**Crystals that contain oxygen: Debye temperature, elastic constant C11 and elastic constant C12**

The table lists the Debye temperature, elastic constant C11 and elastic constant C12 of 11 crystals that contain oxygen. All values were calculated with MACE-MPA-0 in MACE 0.3.16.

```
crystal	structure	elastic Debye temperature (K)	C11 (GPa)	C12 (GPa)
Zn6Te5O	P31m	218.4	79.56	39.9
Al2AsPO8	I-4	383.8	44.97	3.2
Mg2ZnCdO4	P-4m2	394.8	169.78	52.3
NaSn2BiO6	R3	399.2	206.32	97.0
Sr2ZrOsO6	P4/mmm	440.0	253.11	110.4
Na2Li2Ta3NbO12	R3	461.6	190.98	46.3
KLaTiRuO6	P4/mmm	518.5	256.42	117.7
ZrNbGe2O8	I-4m2	550.0	327.16	65.7
LuSc2AlO6	R3	575.8	316.45	144.9
YGaO3	cubic perovskite	580.1	318.16	124.1
CaSiO3	cubic perovskite	1000.8	369.27	152.3
```

No crystal in the table has a Debye temperature above that of CaSiO3, which is 1000.8 K. No crystal has one below that of Zn6Te5O, which is 218.4 K. As a rule, a higher Debye temperature goes with a higher elastic constant C11 in this table. Compare Al2AsPO8 with Zn6Te5O. Al2AsPO8 has a Debye temperature of 383.8 K, Zn6Te5O one of 218.4 K. Still, Al2AsPO8 has a lower elastic constant C11, with 44.97 GPa against 79.56 GPa. Whether all of these crystals can be made is not answered by such calculations. Some of them have only been studied on paper.